Computed values of minimum direct gaps for crystals of space group P-3m1

For 7 crystals of space group P-3m1, the minimum direct gaps were calculated with G0W0@r2SCAN using VASP. The results are collected in the following table. Prior to these calculations, all structures had been relaxed using r2SCAN+D3(BJ). The mean atomic mass is not a product of the calculations. It is fixed by the chemical formula.

| crystal | mean atomic mass (u) | minimum direct gap (eV) |
|---|---|---|
| Ga2TeSe | 87 | 1.591 |
| TiSb2O6F2 | 39 | 3.633 |
| Al2TeSe | 65 | 2.660 |
| TiN2O6F2 | 19 | 3.108 |
| TiP2O6F2 | 22 | 4.989 |
| In2TeSe | 109 | 1.042 |
| TiAs2O6F2 | 30 | 4.814 |

In most cases, a crystal with a larger minimum direct gap has a lower mean atomic mass. The tendency does not hold for TiAs2O6F2 and TiN2O6F2. Although the minimum direct gap of TiAs2O6F2 is larger (4.814 eV, compared with 3.108 eV), its mean atomic mass of 30 u is higher than the 19 u of TiN2O6F2. The mean minimum direct gap is 1.764 eV among the 3 crystals that contain selenium and 4.136 eV among those that do not.